The following table gives calculated values for 11 crystals that contain aluminium: the volume per atom and Debye temperature, obtained with PBEsol in VASP.

```
crystal	structure	volume per atom (Å³)	elastic Debye temperature (K)
YSc2AlN4	R-3m	11.23	773.95
AlCuPt2	P4/mmm	13.61	352.50
Al4RuMo	Cmmm	14.41	389.38
TiTaAl4	Amm2	15.67	501.29
NbAl2	P6/mmm	16.01	464.94
YAlAs2	P4/mmm	21.77	330.60
Al3Ga2As3P2	Imm2	21.80	398.27
AlIn2As2P	Imm2	25.31	293.39
Al4Sb2AsP	P3m1	25.32	332.69
AlGaInSb3	Imm2	30.76	237.77
Al2InSb3	P3m1	31.02	245.69
```

The Debye temperature ranges from 237.77 K for AlGaInSb3 to 773.95 K for YSc2AlN4. There is a general trend in the table. When the Debye temperature is higher, the volume per atom is in most cases smaller.

An exception can be seen in NbAl2 and AlCuPt2. With a Debye temperature of 464.94 K against 352.50 K, NbAl2 has the higher Debye temperature, and still its volume per atom is larger: 16.01 Å³ against 13.61 Å³ for AlCuPt2. If we take only the 3 crystals that contain indium, the mean Debye temperature is 258.95 K. The crystals outside this group give a mean of 442.95 K.